### Table of gap between filled and empty levels and defect formation energy for point defects in crystals that contain oxygen

Using PBEsol as implemented in VASP, the gap between filled and empty levels and defect formation energy of 9 point defects in crystals that contain oxygen were calculated. The results are shown below.

```
crystal    crystal structure                                                                                      defect  gap between filled and empty levels (eV)  defect formation energy (eV)
SnSiO4                  Cmmm                                                                Si vacancy, cell of 23 atoms                                       0.0                        13.511
LaAl2BiO6              I-42m                                                                Al vacancy, cell of 39 atoms                                       0.0                        11.278
Nb2CO                   Imm2                                                                 O vacancy, cell of 35 atoms                                       0.0                         5.562
HfSnO4                  Cmmm  O vacancy (next to 1 Hf and 2 Sn), +3% biaxial strain in the (001) plane, cell of 23 atoms                                       1.0                         4.206
Sr2ScVO6                I4/m                                                   O vacancy (6-fold site), cell of 29 atoms                                       0.0                         4.016
MgZn4CdO6               P3m1                                                   O vacancy (site 3 of 6), cell of 35 atoms                                       0.6                         3.887
ZnCdO2                   R3m                                         O vacancy (next to 3 Cd and 1 Zn), cell of 27 atoms                                       1.3                         1.973
Sr2Zr7O16                R-3                                                            H interstitial, cell of 26 atoms                                       0.2                         1.644
ZrHf3O8                P-4m2                                           Zr-on-Hf antisite (site 1 of 2), cell of 48 atoms                                       4.3                         0.291
```

The defect formation energy and the gap between filled and empty levels tend to move in opposite directions: a higher defect formation energy usually comes with a smaller gap between filled and empty levels. For the O vacancy in HfSnO4 (defect formation energy 4.206 eV, gap between filled and empty levels 1.0 eV) and the H interstitial in Sr2Zr7O16 (defect formation energy 1.644 eV, gap between filled and empty levels 0.2 eV), the tendency fails: the higher defect formation energy belongs to the O vacancy in HfSnO4, yet its gap between filled and empty levels is larger. All defects here are neutral. Their energies refer to atoms exchanged with the pure elements.